Crystals of four elements: density and mean nearest-neighbour distance

The numbers below are calculated, not measured: density and mean nearest-neighbour distance for 14 crystals of four elements, obtained with SevenNet-0 in SevenNet 0.13.0. Unlike the other columns, the mean atomic mass is simply worked out from the formula.

```
crystal             density (g/cm³)  mean atomic mass (u)  mean nearest-neighbour distance (Å)
Li2PNO2 (Cmc2_1)                2.5                  15.1                               1.7165
MgCdTeS (P3m1)                  4.1                  74.1                               2.5718
AlInAsP (Pmm2)                  4.2                  61.9                               2.4730
KVAg2F6 (Fm-3m)                 4.2                  42.0                               2.2066
Sc2GeTe2S2 (I-4m2)              4.6                  68.8                               2.7130
Pb6Te3SeS2 (P31m)               6.0                 147.4                               2.9343
LiScBi2O7 (C2)                  6.2                  52.9                               2.0478
La2MnAlO6 (P4/mmm)              6.5                  45.6                               2.0596
HfSiGe4N8 (R3m)                 6.8                  43.5                               1.9507
Ba2HfTiO6 (Pmm2)                7.0                  59.7                               2.1580
LiPd2BiO4 (P4/nmm)              7.6                  61.6                               2.0191
Hg4TeSeS2 (Pmmm)                9.0                 134.1                               2.8504
Ta2NbVN4 (Amm2)                11.0                  70.2                               2.1772
Cu3Au4PdSn4 (C2/m)             11.3                 130.0                               2.7365
```

On the whole, mean atomic mass and mean nearest-neighbour distance rise together here. Where the mean atomic mass is higher, the mean nearest-neighbour distance is usually larger as well. Compare LiPd2BiO4 with KVAg2F6. Although LiPd2BiO4 has the higher mean atomic mass, 61.6 u against 42.0 u, its mean nearest-neighbour distance of 2.0191 Å is smaller than that of KVAg2F6, 2.2066 Å.